Tabulated band gaps for crystals of two elements

Calculated values of the band gaps are given below for 11 crystals of two elements. They were obtained with PW91, using GPAW. Prior to these calculations, the structures had been relaxed with PBE. The mean atomic mass is included for comparison. It is obtained from the formula rather than from the calculations.

| crystal | structure | band gap (eV) | mean atomic mass (u) |
|---|---|---|---|
| SiO2 | P4_2/mnm | 5.09 | 20.03 |
| Si3N4 | P6_3/m | 4.26 | 20.04 |
| AlN | wurtzite | 4.03 | 20.49 |
| HfO2 | rutile | 3.86 | 70.16 |
| GaN | zinc blende | 1.65 | 41.87 |
| PbTe | rock salt | 0.79 | 167.40 |
| Ga6As | R-3m | 0.00 | 70.47 |
| CrSb | NiAs type | 0.00 | 86.88 |
| PdGe | P2_13 | 0.00 | 89.53 |
| PdBi | R-3m | 0.00 | 157.70 |
| InAu2 | P6_3/mmc | 0.00 | 169.59 |

The mean band gap is 3.31 eV among the 3 crystals that contain nitrogen and 1.22 eV among the remaining ones. The mean atomic mass tends to be lower where the band gap is larger. Comparison of PbTe with Ga6As shows a departure from this pattern. The band gap of PbTe is larger (0.79 eV compared with 0.00 eV), whereas its mean atomic mass is higher (167.40 u compared with 70.47 u).